The density, formation energy and volume per atom of 19 crystals of space group Cm appear in the table that follows. They come from calculations with r2SCAN, carried out in the unnamed code. The mean atomic mass column is obtained from the formula alone, not from the computed results.

\begin{tabular}{lrrrr}
\hline
crystal & mean atomic mass (u) & density (g/cm³) & formation energy (eV/atom) & volume per atom (Å³) \\
\hline
W5Mo2C7 & 85 & 13.64 & -0.2280 & 10.396 \\
TaNb2Sb3 & 122 & 9.55 & -0.1489 & 21.223 \\
TiRuW2O8 & 54 & 7.83 & -2.1182 & 11.387 \\
Ge2Pb2C & 114 & 7.79 & 0.5645 & 24.369 \\
HfTi2WO8 & 49 & 6.34 & -3.0332 & 12.791 \\
Sn5SbAs6 & 97 & 6.18 & 0.0242 & 26.099 \\
GaIn3Sb4 & 113 & 5.57 & -0.2150 & 33.602 \\
Zn2InAgSe4 & 84 & 5.49 & -0.6538 & 25.296 \\
GaIn3As4 & 89 & 5.49 & -0.3795 & 27.014 \\
Ge11Sn3 & 83 & 5.41 & 0.0361 & 25.314 \\
In6As5P & 91 & 5.41 & -0.3856 & 28.017 \\
Mg2CdHg3S6 & 80 & 5.34 & -0.8000 & 24.746 \\
GaIn2AsP2 & 73 & 4.89 & -0.3916 & 24.683 \\
SrCa5Li3Pt3 & 75 & 4.35 & -0.5309 & 28.461 \\
Al2GaN3 & 28 & 4.28 & -1.3037 & 10.727 \\
Al5GaSb2As4 & 62 & 4.16 & -0.4711 & 24.869 \\
Mg2ZrTi3O10 & 28 & 3.87 & -3.3177 & 11.882 \\
Al6As5P & 47 & 3.49 & -0.6504 & 22.469 \\
CuAgSi4P6 & 39 & 3.49 & -0.2040 & 18.613 \\
\hline
\end{tabular}

The formation energy is highest for Ge2Pb2C (0.5645 eV/atom) and lowest for Mg2ZrTi3O10 (−3.3177 eV/atom). Crystals with a higher formation energy tend, on the whole, to have a higher mean atomic mass as well. Compare CuAgSi4P6 with Zn2InAgSe4. The formation energy of CuAgSi4P6 is higher (−0.2040 eV/atom against −0.6538 eV/atom), while its mean atomic mass is lower (39 u against 84 u). The 3 crystals that contain oxygen have a mean formation energy of −2.8230 eV/atom, while the others average −0.3586 eV/atom.